The following table holds 11 crystals of space group C222. For each of them the volume per atom and transverse speed of sound were calculated with PET-OMAD-S, and the program used was UPET.

```
crystal     volume per atom (Å³)  transverse speed of sound (km/s)
Ga6SbAsP4                 21.767                               2.9
Sr3CaSi8                  21.513                               3.4
Zn3CdP8                   18.899                               2.8
Mg3CuAg4                  16.598                               2.0
Ta2NbSi6                  14.339                               3.9
TiNb2Si6                  14.216                               4.6
TiTa2Si6                  14.153                               4.0
HfV2Si6                   13.615                               4.4
TiV2Si6                   12.886                               5.2
AlGa2In2N5                12.722                               3.5
Nb8CN5                    11.793                               4.1
```

The transverse speed of sound is highest for TiV2Si6, at 5.2 km/s, and lowest for Mg3CuAg4, at 2.0 km/s. As a rule of thumb, a higher transverse speed of sound goes with a smaller volume per atom in this table, with some exceptions. One exception: TiNb2Si6 has a higher transverse speed of sound than AlGa2In2N5 (4.6 km/s against 3.5 km/s), while its volume per atom is larger (14.216 Å³ against 12.722 Å³). The 3 crystals that contain titanium have a mean transverse speed of sound of 4.6 km/s, the others one of 3.4 km/s. The series TiV2Si6 5.2 km/s, TiNb2Si6 4.6 km/s, TiTa2Si6 4.0 km/s differs in one element only, taken from successive rows of one group. The transverse speed of sound falls at every step.